# Survey of distance to the site's neighbours and change in volume per atom in point defects in crystals that contain gold

For 11 point defects in crystals that contain gold, the distance to the site's neighbours and change in volume per atom were calculated with LDA in VASP. The results follow.

| crystal | crystal structure | defect | mean distance to neighbours (Å) | change in volume (%) |
|---|---|---|---|---|
| CuAu2Sn3 | Cmc2_1 | 8.33% As | 2.72 | -1.02 |
| AuPd | R-3m | Hg-doped, cell of 32 atoms | 2.81 | 0.46 |
| CsRb3Au4 | P4/mmm | 12.5% Cd | 3.73 | 3.09 |
| TiAu4 | I4/m | 16.7% Ta | 2.84 | 0.48 |
| Au | fcc | 12.5% In | 2.89 | 2.51 |
| Au5Sn | R32 | In-doped, cell of 24 atoms | 2.90 | -0.41 |
| AgAuF4 | I4/mcm | 6.25% O | 1.92 | -1.63 |
| AuSn | NiAs type | 6.25% Pd | 2.75 | -1.24 |
| Ba2AgAuBi2 | P-6m2 | Pb-doped, cell of 24 atoms | 3.01 | 2.40 |
| Ag2Au2PdSb | P-4m2 | 12.5% Cd | 2.80 | 0.50 |
| BaLaAuSi3 | Amm2 | As-doped, cell of 24 atoms | 2.56 | 0.40 |

Crystals with a larger distance to the site's neighbours tend to have a larger change in volume per atom as well. Compare In-doped Au5Sn and Ag2Au2PdSb with 12.5% Cd. The distance to the site's neighbours is larger for In-doped Au5Sn (2.90 Å) than for Ag2Au2PdSb with 12.5% Cd (2.80 Å), while the change in volume per atom is smaller for In-doped Au5Sn (-0.41 %) than for Ag2Au2PdSb with 12.5% Cd (0.50 %). Au with 12.5% In and In-doped Au5Sn are close in distance to the site's neighbours, at 2.89 Å and 2.90 Å, yet well apart in change in volume per atom, at 2.51 % and -0.41 %. CsRb3Au4 with 12.5% Cd shows the largest distance to the site's neighbours of the set, 3.73 Å, and AgAuF4 with 6.25% O the smallest, 1.92 Å.